# Results for crystals that contain bromine: formation energy and band gap

The calculations used PBE as implemented in GPAW 26.7.0. They were carried out for 15 crystals that contain bromine. The table gives the resulting formation energy and band gap. The mean atomic mass was taken from the formula. The calculations do not affect it.

```
crystal               mean atomic mass (u)  formation energy (eV/atom)  band gap (eV)
Na2SbH2Br (Pm)                        41.6                       -0.48          0.342
Y2CdP2Br2 (R3m)                       73.1                       -1.20          0.434
Fe2PBr (R3m)                          55.6                        0.12          0.000
Pd2BiAsBr2 (P2_1)                    109.4                       -0.23          0.000
Cs2CdPbBr3Cl3 (Cmmm)                  93.1                       -1.45          1.652
Cd2BiBr (P-6m2)                      128.4                       -0.17          0.000
Cs4PBr (R-3m)                        107.1                       -0.73          0.000
Cs4Br3Cl (Cmmm)                      100.9                       -1.88          4.336
CsRb3Br2Cl2 (I4/mmm)                  77.5                       -1.92          4.451
Li2CuBr2Cl (P3m1)                     45.4                       -1.17          1.826
K2HgSnBr6 (P4/mmm)                    87.7                       -1.13          0.000
CsGeBr3 (I4/mcm)                      89.1                       -1.22          0.750
Ti2BrN (Pmm2)                         47.4                       -0.83          0.000
Rb2SnPbBr6 (P4/mmm)                   97.6                       -1.30          1.027
Rb2Pb2H5Br (P4/mmm)                   67.0                       -0.16          0.000
```

- In most pairs of crystals, the one with the larger band gap has the lower formation energy.
- Na2SbH2Br does not fit this pattern when set beside K2HgSnBr6. Its band gap is larger, 0.342 eV against 0.000 eV. Its formation energy is higher, -0.48 eV/atom against -1.13 eV/atom.
- The formation energy ranges from -1.92 eV/atom for CsRb3Br2Cl2 to 0.12 eV/atom for Fe2PBr.
- The mean formation energy is -1.60 eV/atom for the 4 crystals that contain chlorine. For the rest it is -0.67 eV/atom.